The Young's modulus and bulk modulus of 8 crystals that contain strontium were obtained from r2SCAN+rVV10 calculations run in the unnamed code, and the results are tabulated here.

```
crystal        structure  Young's modulus (GPa)  bulk modulus (GPa)
Ba3SrSi8             R32                   96.9                  60
SrBiSbO6            P312                  115.3                  95
SrSb2O6            P-31m                  133.1                 106
SrCaZr2O6           Cmmm                  245.1                 162
Sr4TaNbAl2O12     I4/mmm                  305.4                 188
SrO2              I4/mmm                  130.7                  92
SrBi2O6            P-31m                  101.1                  86
Sr2ZrTiO6         P4/mmm                  274.3                 180
```

The calculated Young's modulus was highest for Sr4TaNbAl2O12 (305.4 GPa) and lowest for Ba3SrSi8 (96.9 GPa). Crystals with a higher Young's modulus mostly had a higher bulk modulus as well. The tendency did not hold for SrO2 and SrBiSbO6. SrO2 had a Young's modulus of 130.7 GPa and a bulk modulus of 92 GPa, while SrBiSbO6 had 115.3 GPa and 95 GPa, so the higher Young's modulus came with the lower bulk modulus.